## Lead-doped crystals: substitution energy and gap between filled and empty levels

Calculations with r2SCAN in VASP 6.6.1 gave the substitution energy and gap between filled and empty levels of the 8 lead-doped crystals in this table.

| crystal | crystal structure | defect | substitution energy (eV) | gap between filled and empty levels (eV) |
|---|---|---|---|---|
| SnSe | rock salt | Pb-doped, cell of 32 atoms | −0.468 | 0.000 |
| Al3BAs2P2 | P3m1 | Pb-doped, cell of 32 atoms | −0.025 | 0.000 |
| Cd2Sn2Sb3P | C2 | Pb-doped, cell of 32 atoms | 0.402 | 0.000 |
| AlGa2In2Sb5 | Imm2 | Pb-doped, cell of 30 atoms | 1.026 | 0.000 |
| Rb2SnBr6 | Fm-3m | Pb-doped, cell of 36 atoms | 1.266 | 1.061 |
| Ba3MoO6 | C2/m | Pb-doped, cell of 40 atoms | 3.579 | 1.700 |
| MgO2 | Pa-3 | Pb-doped, cell of 48 atoms | 5.482 | 3.032 |
| Al2O3 | Pbcn | Pb-doped, cell of 40 atoms | 8.646 | 0.295 |

Crystals with a larger gap between filled and empty levels mostly have a higher substitution energy. Pb-doped Ba3MoO6 breaks this tendency: its gap between filled and empty levels is larger than that of Pb-doped Al2O3 (1.700 eV against 0.295 eV), yet its substitution energy is lower (3.579 eV against 8.646 eV). Those that contain oxygen, 3 in all, average 1.676 eV in gap between filled and empty levels. The remaining crystals average 0.212 eV. Neutral defects only, with energies for exchange of atoms with the pure elements.